**Computed values of net spin moments per atom for crystals of space group P3m1**

The following table holds calculated net spin moments per atom for 8 crystals of space group P3m1. The calculations used LDA and were run in SIESTA. The crystal structures had been relaxed beforehand with rev-vdW-DF2. The column of mean atomic mass follows from the chemical formula and was not calculated.

| crystal | net moment per atom (μB) | mean atomic mass (u) |
|---|---|---|
| VWTe3Se | 0.12 | 116.1 |
| ReMoTeSe3 | 0.00 | 107.8 |
| CrAsBr | 0.69 | 68.9 |
| Co2PBr | 0.33 | 57.2 |
| V2Te2SeS | 0.27 | 78.0 |
| VMo3SeS7 | 0.00 | 53.5 |
| VWSe2S2 | 0.04 | 76.1 |
| VSnSe3S | 0.18 | 73.1 |

Knowing the mean atomic mass of a crystal here says little about its net spin moment per atom. A mean net spin moment per atom of 0.12 μB is found for the 5 crystals that contain vanadium, compared with 0.34 μB for the rest.